# Change in volume per atom and substitution energy, point defects in crystals that contain gold

Change in volume per atom and substitution energy were calculated for 10 point defects in crystals that contain gold with PBE in GPAW 26.7.0 and are collected below.

| crystal | crystal structure | defect | change in volume (%) | substitution energy (eV) |
|---|---|---|---|---|
| Al5AuW2 | P4/mmm | Li-doped, cell of 32 atoms | −1.5 | −0.46 |
| Ga2InAu2 | P6_3/mmc | Al-doped, cell of 30 atoms | −1.5 | −0.10 |
| Li4GaAu2Pb | R3m | Sn-doped, cell of 32 atoms | −1.1 | −0.46 |
| Au2P3 | C2/m | Ag-doped, cell of 30 atoms | 0.0 | 0.25 |
| AuPtSn4 | R-3m | Pb-doped, cell of 24 atoms | 0.7 | 0.27 |
| Li3Au | Fm-3m | Ag-doped, cell of 32 atoms | 0.8 | 1.01 |
| LuInAu2 | Heusler | Pb-doped, cell of 32 atoms | 0.9 | 0.58 |
| CuAu | P4/mmm | Ag-doped, cell of 32 atoms | 1.3 | 0.20 |
| Ta5AuS | F-43m | Te-doped, cell of 28 atoms | 3.1 | 3.03 |
| AlAuO2 | P6_3/mmc | Cd-doped, cell of 32 atoms | 3.6 | 6.38 |

In most rows a larger change in volume per atom goes with a higher substitution energy. Ag-doped CuAu vs Pb-doped AuPtSn4: the change in volume per atom of Ag-doped CuAu is larger (1.3 % vs 0.7 %), its substitution energy lower (0.20 eV vs 0.27 eV). Contrary to the trend. Energies are for neutral defects, with atoms taken from or returned to the pure elements.